For 10 point defects in crystals that contain scandium, I calculated the outward shift of the neighbours and maximum shift of a host atom with PBE in the unnamed plane-wave code. The results are in the table below.

```
crystal     crystal structure                                                     defect  mean outward shift of neighbours (Å)  max. shift of a host atom (Å)
Lu3ScS4                 Pm-3m                 S vacancy (next to 6 Lu), cell of 31 atoms                                 -0.06                            0.1
ScHf3Al12                P4mm                 Al vacancy (site 1 of 8), cell of 31 atoms                                 -0.02                            0.1
ScInN2                   R-3m                 N vacancy (next to 6 In), cell of 31 atoms                                  0.01                            0.0
Sc2Al2InN5                 Cm  N vacancy (next to 2 Al, 2 In and 2 Sc), cell of 29 atoms                                  0.03                            0.2
Sc4AlN5                  R-3m                  N vacancy (site 3 of 3), cell of 39 atoms                                  0.06                            0.1
Sc2Ta2GaAs               F222                        Sc-on-Ga antisite, cell of 36 atoms                                  0.06                            0.1
Y2Sc2InN5                C2/m                         Y-on-Sc antisite, cell of 30 atoms                                  0.07                            0.1
Sc2AlInN4                  Cm                 Sc vacancy (site 2 of 2), cell of 31 atoms                                  0.13                            0.2
LuScTa2O8                  C2                 Ta vacancy (site 2 of 2), cell of 23 atoms                                  0.24                            0.3
ScTaO4                   C2/c                               Ta vacancy, cell of 23 atoms                                  0.31                            0.4
```

The maximum shift of a host atom and the outward shift of the neighbours tend to rise together: crystals with a larger maximum shift of a host atom mostly show a larger outward shift of the neighbours. For the N vacancy in Sc2Al2InN5 and the Y-on-Sc antisite in Y2Sc2InN5 the tendency is reversed. The maximum shift of a host atom is 0.2 Å for the N vacancy in Sc2Al2InN5 and 0.1 Å for the Y-on-Sc antisite in Y2Sc2InN5, while the outward shift of the neighbours is 0.03 Å and 0.07 Å, so that the outward shift of the neighbours of the N vacancy in Sc2Al2InN5 is smaller despite its larger maximum shift of a host atom.